# Change in volume per atom and distance to the site's neighbours across point defects in crystals that contain indium

We calculated change in volume per atom and distance to the site's neighbours for 15 point defects in crystals that contain indium with PET-MAD-S 1.6+D3(BJ), using UPET. The table gives the results.

```
crystal     crystal structure                                                                defect  change in volume (%)  mean distance to neighbours (Å)
InN               zinc blende                                             C-doped, cell of 32 atoms                 0.590                             2.15
Ga3InAs4                 P3m1                                            Se-doped, cell of 48 atoms                 0.560                             2.59
InSe                      R3m                                            Lu-doped, cell of 28 atoms                 1.452                             2.74
GaInSb2                    C2                                                              16.7% Se                −1.069                             2.69
Al2InN3                Cmc2_1                                            Sn-doped, cell of 24 atoms                 3.177                             2.05
InAgSe2                 I-42d                                                              12.5% Ge                −1.139                             2.41
Sc2InN3                  Immm                                                                25% Zr                 1.986                             2.25
Cs2InAgCl6              Fm-3m                                            Si-doped, cell of 40 atoms                −1.449                             2.25
Ga7InAs8                   Cm                                            Si-doped, cell of 32 atoms                −0.281                             2.40
Ga3InN4                  P3m1                                                                 25% O                 4.367                             2.15
In5SbAs4                   Cm                                                                10% Pb                 1.788                             2.74
In3SbAsP                   Pm                                                              16.7% Cd                −0.914                             2.61
AlInAs2                   R3m                                            Sn-doped, cell of 32 atoms                 1.736                             2.63
Sc3In2N5                 R-3m                                                               6.67% S                 3.958                             2.50
GaInAs2                   R3m  Si-doped, +0.8% biaxial strain in the (0001) plane, cell of 28 atoms                −0.130                             2.46
```

The change in volume per atom ranges from −1.449 % for Si-doped Cs2InAgCl6 to 4.367 % for Ga3InN4 with 25% O. Across these crystals, the change in volume per atom gives no clear indication of the distance to the site's neighbours. Of the crystals listed, 5 contain nitrogen. Their mean change in volume per atom is 2.816 %, compared with 0.055 % for the others.